**Crystals that contain titanium and their maximum atomic spin moments**

We calculated the maximum atomic spin moments of 15 crystals that contain titanium with PBE, using GPAW 26.7.0, and collected the results in the table. The crystal structures were relaxed beforehand with another method, PBEsol. You can get the mean atomic mass from the formula alone, without any calculation of the crystal.

| crystal | structure | max. spin moment of an atom (μB) | mean atomic mass (u) |
|---|---|---|---|
| TiNb2Co8W | P3m1 | 0.397 | 74.1 |
| HfTi2N3 | R32 | 0.290 | 52.7 |
| Ti3CrC2 | P6_3/mmc | 2.079 | 36.6 |
| TiCo6Si6 | P6/mmm | 0.000 | 43.8 |
| TiMnGa2 | Cmmm | 2.430 | 60.6 |
| TiTa8AlC6 | P-6m2 | 0.179 | 99.7 |
| Ti3VO8 | Cmmm | 0.837 | 26.9 |
| TiCo8Mo3 | P-4m2 | 0.566 | 67.3 |
| TiAl2BiO6 | P4/mmm | 0.898 | 40.7 |
| TiAs | P6_3/mmc | 0.167 | 61.4 |
| TiZn2 | cubic Laves | 0.689 | 59.5 |
| TiVO4 | Pc | 0.922 | 27.1 |
| Ti2Sn2Pb3C3 | P3m1 | 1.015 | 99.1 |
| BaHfTi2O6 | R32 | 0.567 | 50.8 |
| TiMnZnPb | Pmm2 | 2.896 | 93.8 |

Sorting by mean atomic mass does not sort the crystals by maximum atomic spin moment in any clear way, so the two seem unrelated in this table. The 3 crystals that contain cobalt have a mean maximum atomic spin moment of 0.321 μB, the others one of 1.081 μB.